For 6 crystals of space group Pmmm that contain palladium we computed the lattice parameter b, maximum zone-centre phonon frequency without LO shift and maximum atomic spin moment with PBE in VASP, and the results are collected in the table.

| crystal | b (Å) | max. phonon at Γ, no LO shift (cm⁻¹) | max. spin moment of an atom (μB) |
|---|---|---|---|
| Ni3Pd | 3.54 | 253.81 | 0.731 |
| Co2NiPd | 3.64 | 244.58 | 1.838 |
| MnCoPd2 | 3.69 | 218.75 | 3.713 |
| Co2PdPt | 3.73 | 216.20 | 1.914 |
| FeNiPdPt | 3.85 | 220.93 | 3.160 |
| NiAg2Pd | 3.94 | 199.48 | 0.419 |

The lattice parameter b and the maximum zone-centre phonon frequency without LO shift broadly run against each other here. Where the lattice parameter b is larger, the maximum zone-centre phonon frequency without LO shift is mostly lower. The tendency does not hold for FeNiPdPt and MnCoPd2. The lattice parameter b of FeNiPdPt is larger, 3.85 Å compared with 3.69 Å, but its maximum zone-centre phonon frequency without LO shift, 220.93 cm⁻¹, is higher than that of MnCoPd2, 218.75 cm⁻¹.